The table lists surface energy, band gap and mean nearest-neighbour distance for 17 films that contain calcium, all computed with PBEsol in VASP 6.6.1.

```
crystal            crystal structure    film  surface energy (J/m²)  band gap (eV)  mean nearest-neighbour distance (Å)
SrCaTi2O6(100)                 I-42m   5.4 Å                   0.92          3.238                                1.946
Ca2ZnN2(100)                  I4/mmm   5.3 Å                   1.47          0.000                                2.001
Ca2PbO4(010)                    Pbam   9.7 Å                   1.10          1.705                                2.202
CaPd2Si2(100)                 I4/mmm   4.2 Å                   1.32          0.000                                2.487
CaGe2(11-20)                    R-3m   6.0 Å                   0.76          0.000                                2.637
CaSi2(11-20)               CdI2 type   5.8 Å                   0.91          0.000                                2.643
CaSi(100)                       Cmcm   4.5 Å                   1.11          0.000                                2.646
Ca3Ag3AsP2(10-10)              P-62m   6.0 Å                   1.12          0.000                                2.650
CaHfZnIr(110)                  F-43m   4.7 Å                   0.83          0.000                                2.661
Ca4Bi2O(100)                  I4/mmm   9.4 Å                   0.86          0.239                                2.672
CaZn2Sb2(11-20)                P-3m1   6.6 Å                   0.58          0.391                                2.740
CaS(001)                   rock salt  14.1 Å                   0.49          2.258                                2.794
Ca2ZnAg(010)                    Amm2   4.0 Å                   0.72          0.000                                2.819
CaMg2Bi2(11-20)                P-3m1   9.5 Å                   0.60          0.627                                2.949
CaSb2(010)                      Cmcm  10.7 Å                   0.67          0.000                                3.036
CaBi2(001)                      Cmcm   9.1 Å                   0.60          0.000                                3.114
CaMg2(10-10)                P6_3/mmc   5.4 Å                   0.70          0.000                                3.171
```

Ca2ZnN2(100) tops the table in surface energy with 1.47 J/m², while CaS(001) sits at the bottom with 0.49 J/m². Crystals with a higher surface energy mostly have a smaller mean nearest-neighbour distance. CaMg2(10-10) breaks the pattern relative to CaS(001), with a higher surface energy (0.70 J/m² vs 0.49 J/m²) but a larger mean nearest-neighbour distance (3.171 Å vs 2.794 Å). SrCaTi2O6(100) and CaPd2Si2(100) go against the trend too. The surface energy is higher for CaPd2Si2(100) (1.32 J/m² against 0.92 J/m²), but the mean nearest-neighbour distance of CaPd2Si2(100) is larger (2.487 Å against 1.946 Å). The surface energy of SrCaTi2O6(100) and CaSi2(11-20) is nearly the same, 0.92 J/m² vs 0.91 J/m², while the mean nearest-neighbour distance is 1.946 Å vs 2.643 Å. The 3 crystals that contain silicon have a mean surface energy of 1.11 J/m², the others 0.82 J/m².